This table gives calculated values of the lattice parameter a and magnetocrystalline anisotropy per volume for 11 crystals of space group P6_3/mmc. All calculations were carried out with PBEsol in VASP.

| crystal | a (Å) | magnetic anisotropy per volume, positive for an easy axis (MJ/m³) |
|---|---|---|
| Mn3Sn | 5.37 | −1.0 |
| Fe3Sn | 5.35 | −0.9 |
| Mn3Al | 5.09 | −2.2 |
| Mn3Ge | 5.09 | −2.1 |
| Mn3Ga | 5.06 | −2.2 |
| Mn3Si | 5.00 | −2.0 |
| MnNiSn | 4.31 | 0.4 |
| MnRuGe | 4.23 | −0.6 |
| MnGaNi | 4.07 | −0.3 |
| CrCoGe | 4.05 | −0.1 |
| MnNiSi | 3.91 | 0.0 |

There is a general tendency for the lattice parameter a to fall as the magnetocrystalline anisotropy per volume rises: a higher magnetocrystalline anisotropy per volume mostly goes with a smaller lattice parameter a. Compare Mn3Sn with Mn3Ga: Mn3Sn has the higher magnetocrystalline anisotropy per volume (-1.0 MJ/m³ against -2.2 MJ/m³) but the larger lattice parameter a (5.37 Å against 5.06 Å).